For 8 crystals of space group P2_1/m, the maximum zone-centre phonon frequency without LO shift and density of states near the Fermi level were computed with r2SCAN, using the unnamed plane-wave code. The results are given in the table.

```
crystal  max. phonon at Γ, no LO shift (cm⁻¹)  DOS within 0.2 eV of the Fermi level (states/eV per atom)
NbMo                                      246                                                      0.614
TiNi                                      256                                                      0.488
TiW                                       266                                                      1.093
SiSn2Pb                                   327                                                      0.070
PdPtSi2                                   396                                                      0.228
Si3Sn                                     475                                                      0.137
SiSn2C                                    710                                                      0.065
Si3C                                      812                                                      0.131
```

Looking at the density of states near the Fermi level column, the largest value is 1.093 states/eV per atom for TiW and the smallest is 0.065 states/eV per atom for SiSn2C. Crystals with a higher density of states near the Fermi level mostly have a lower maximum zone-centre phonon frequency without LO shift, though this is a tendency and not a strict rule. The trend does not hold for Si3Sn and SiSn2Pb. The density of states near the Fermi level is 0.137 states/eV per atom for Si3Sn and 0.070 states/eV per atom for SiSn2Pb, while the maximum zone-centre phonon frequency without LO shift is 475 cm⁻¹ and 327 cm⁻¹ respectively, so the maximum zone-centre phonon frequency without LO shift of Si3Sn is higher. Of the crystals in the table, 5 contain silicon. Their mean density of states near the Fermi level is 0.126 states/eV per atom, while the others average 0.732 states/eV per atom.